Formation energy, density of states near the Fermi level and mean nearest-neighbour distance of 18 crystals of three elements, from PBEsol calculations in VASP.

| crystal | structure | formation energy (eV/atom) | DOS within 0.2 eV of the Fermi level (states/eV per atom) | mean nearest-neighbour distance (Å) |
|---|---|---|---|---|
| GaIn3Sb4 | R3m | -0.072 | 0.044 | 2.756 |
| CaCuBi | P6_3mc | -0.505 | 0.072 | 2.822 |
| ZrTi2C | Cmmm | -0.456 | 0.896 | 2.141 |
| ZrInNi4 | F-43m | -0.421 | 0.848 | 2.552 |
| Cd2NF | R-3m | -0.453 | 0.160 | 2.377 |
| CoPtB | Fmmm | -0.044 | 0.978 | 2.241 |
| Ti3InN4 | Pm-3m | -1.171 | 0.465 | 2.169 |
| NbPdGe | P4/nmm | -0.313 | 0.668 | 2.583 |
| Y3Mg2In | P-3m1 | -0.287 | 0.958 | 3.182 |
| AlW2N3 | Immm | -0.601 | 0.258 | 2.029 |
| InPd2P | Pmn2_1 | -0.492 | 0.273 | 2.499 |
| Ti2CoMo | P2/m | -0.107 | 0.968 | 2.542 |
| InB4As5 | R3m | 0.087 | 0.231 | 2.123 |
| AlGaBi2 | P3m1 | 0.095 | 0.041 | 2.741 |
| Ag3SF2 | Immm | -0.678 | 0.282 | 2.347 |
| Hf3Pt4Si | Pm | -0.974 | 0.497 | 2.568 |
| Zr3WSi2 | Fmm2 | -0.662 | 0.591 | 2.668 |
| Mn4AlGa3 | Pmmm | -0.178 | 0.480 | 2.597 |

Formation energy and mean nearest-neighbour distance show no clear relation in this table. For the 3 crystals that contain gallium, the mean formation energy is -0.052 eV/atom, compared with -0.472 eV/atom for the rest. Formation energy ranges from -1.171 eV/atom for Ti3InN4 to 0.095 eV/atom for AlGaBi2.